Table: density, effective electron mass, mean nearest-neighbour distance and band gap of crystals of space group I4/mmm that contain bromine

This table collects calculated density, effective electron mass, mean nearest-neighbour distance and band gap for 8 crystals of space group I4/mmm that contain bromine. The calculations used r2SCAN and were carried out in the unnamed plane-wave code.

```
crystal     density (g/cm³)  electron mass (mₑ)  mean nearest-neighbour distance (Å)  band gap (eV)
Cu5BrCl4               5.26               0.265                               2.4735          0.799
Li5BrCl4               2.43               0.448                               2.5256          6.603
Ag5BrCl4               5.76               0.270                               2.7450          1.154
Na2PdI2Br4             4.11               0.122                               2.8180          0.380
K3Na2Br5               2.87               0.378                               3.1221          4.802
Rb3Na2Br5              3.21               0.386                               3.1858          4.555
Cs2Pb2IBr5             4.62               0.207                               3.2363          1.898
Cs3Na2Br5              3.39               0.404                               3.2445          4.296
```

The band gap mostly increases along with the effective electron mass, with some exceptions. Compare Cs3Na2Br5 and K3Na2Br5: the effective electron mass is 0.404 mₑ for Cs3Na2Br5 and 0.378 mₑ for K3Na2Br5, so Cs3Na2Br5 has the larger effective electron mass. Its band gap is nevertheless smaller, at 4.296 eV against 4.802 eV.